Films with (11-20) faces: surface energy, band gap and work function

The table below lists the surface energy, band gap and work function of 11 films with (11-20) faces, all calculated with PBE in VASP.

```
crystal            crystal structure    film  surface energy (J/m²)  band gap (eV)  work function (eV)
GeSn4C3(11-20)                   R3m   5.7 Å                  0.341           0.00                4.33
GaAs(11-20)                NiAs type   5.6 Å                  0.353           0.00                5.06
Cd2AgAuSb2(11-20)                R3m   7.1 Å                  0.470           0.00                4.48
NiAs(11-20)                NiAs type   9.1 Å                  0.876           0.00                4.85
CaAlSi(11-20)                  P-6m2  16.8 Å                  0.964           0.00                4.12
NaTiO2(11-20)                   R-3m   4.5 Å                  1.054           0.00                2.11
GeC(11-20)                      R-3m   8.1 Å                  1.349           0.00                4.53
Ti(11-20)                        hcp   7.3 Å                  1.883           0.00                3.20
GaAlN2(11-20)                   R-3m   7.4 Å                  2.339           0.00                4.61
Hf3N2(11-20)                    R-3m   6.4 Å                  2.444           0.00                3.23
VWN2(11-20)                    P-6m2   5.7 Å                  2.536           0.00                4.51
```

Looking at surface energy alone, VWN2(11-20) leads with 2.536 J/m², and GeSn4C3(11-20) trails with 0.341 J/m². No clear pattern links surface energy and work function among these crystals. For surface energy, the 3 crystals that contain nitrogen average 2.440 J/m², against 0.911 J/m² for the others.